The table below lists the shear modulus, Debye temperature and mean nearest-neighbour distance of 15 crystals that contain sodium, which I calculated with PET-OMAD-S in UPET.

<table>
<tr><th>crystal</th><th>structure</th><th>shear modulus (GPa)</th><th>elastic Debye temperature (K)</th><th>mean nearest-neighbour distance (Å)</th></tr>
<tr><td>Na2LiCo3O6</td><td>C2/m</td><td>94.98</td><td>688.68</td><td>1.988</td></tr>
<tr><td>Na8SeO3</td><td>Pm-3m</td><td>21.46</td><td>374.88</td><td>2.520</td></tr>
<tr><td>BaNaSi4</td><td>P2/m</td><td>32.96</td><td>368.10</td><td>2.626</td></tr>
<tr><td>NaScS2</td><td>R-3m</td><td>35.08</td><td>433.33</td><td>2.641</td></tr>
<tr><td>Na8Se3S</td><td>Pm-3m</td><td>14.77</td><td>275.21</td><td>2.878</td></tr>
<tr><td>NaSbN2</td><td>R-3m</td><td>71.80</td><td>502.87</td><td>2.253</td></tr>
<tr><td>Rb2NaRhF6</td><td>Fm-3m</td><td>22.85</td><td>302.12</td><td>2.214</td></tr>
<tr><td>KNa3H4</td><td>Pm-3m</td><td>15.19</td><td>421.43</td><td>2.529</td></tr>
<tr><td>NaLuS2</td><td>R-3m</td><td>26.03</td><td>268.81</td><td>2.728</td></tr>
<tr><td>Na8Mg3InPb4</td><td>P-6m2</td><td>13.17</td><td>187.86</td><td>3.143</td></tr>
<tr><td>NaRhO2</td><td>R-3m</td><td>67.48</td><td>499.37</td><td>2.139</td></tr>
<tr><td>K3NaMg4Sb4</td><td>I4mm</td><td>13.99</td><td>217.97</td><td>3.106</td></tr>
<tr><td>BaNa2</td><td>P6_3/mmc</td><td>1.59</td><td>79.10</td><td>3.765</td></tr>
<tr><td>Na4SeS</td><td>P4/mmm</td><td>15.15</td><td>292.38</td><td>2.859</td></tr>
<tr><td>NaSc2CuTe4</td><td>P4/mmm</td><td>26.42</td><td>244.16</td><td>2.886</td></tr>
</table>

If I compare two crystals from the table, the one with the higher shear modulus more often than not has the higher Debye temperature. Compare NaSc2CuTe4 and KNa3H4. The shear modulus is 26.42 GPa for NaSc2CuTe4 and 15.19 GPa for KNa3H4, the Debye temperature 244.16 K and 421.43 K. Here the crystal with the higher shear modulus has the lower Debye temperature, contrary to the trend.